Calculated change in volume per atom, maximum gap near the Fermi level and distance to the site's neighbours of point defects in crystals that contain silicon

Listed below are the calculated change in volume per atom, maximum gap near the Fermi level and distance to the site's neighbours of 8 point defects in crystals that contain silicon. All values come from GFN1-xTB calculations carried out in tblite 0.8.0.

```
crystal  crystal structure                                                                defect  change in volume (%)  max. gap near the Fermi level (eV)  mean distance to neighbours (Å)
SiC                  I-4m2                        6.25% B, +1% biaxial strain in the (001) plane                 −1.65                                1.89                           1.7632
SiGe5                I-4m2                                            As-doped, cell of 30 atoms                  0.30                                0.24                           2.5499
Si                I4_1/amd     In-doped, +1% biaxial strain in the (001) plane, cell of 54 atoms                  0.47                                0.24                           2.6604
Si5SnC6                 Cm                                            Ge-doped, cell of 24 atoms                  0.62                                1.75                           2.0003
SiGe2                 P3m1  Ga-doped, +4.5% biaxial strain in the (0001) plane, cell of 24 atoms                  0.81                                0.21                           2.5605
SiGe                    Pm                                                              16.7% Sb                  1.75                                0.27                           2.6523
Si4SnC5               P3m1                                            Bi-doped, cell of 40 atoms                  1.86                                1.34                           2.2235
Si7SnC8                R3m                                                              14.3% Ga                  2.39                                1.29                           2.0425
```

Among these crystals, the change in volume per atom of Si7SnC8 with 14.3% Ga is the largest, at 2.39 %. That of SiC with 6.25% B is the smallest, at −1.65 %. There is no clear tendency linking the distance to the site's neighbours to the change in volume per atom here. Separating the 3 crystals that contain tin from the rest gives a mean change in volume per atom of 1.62 % for the former and 0.34 % for the latter.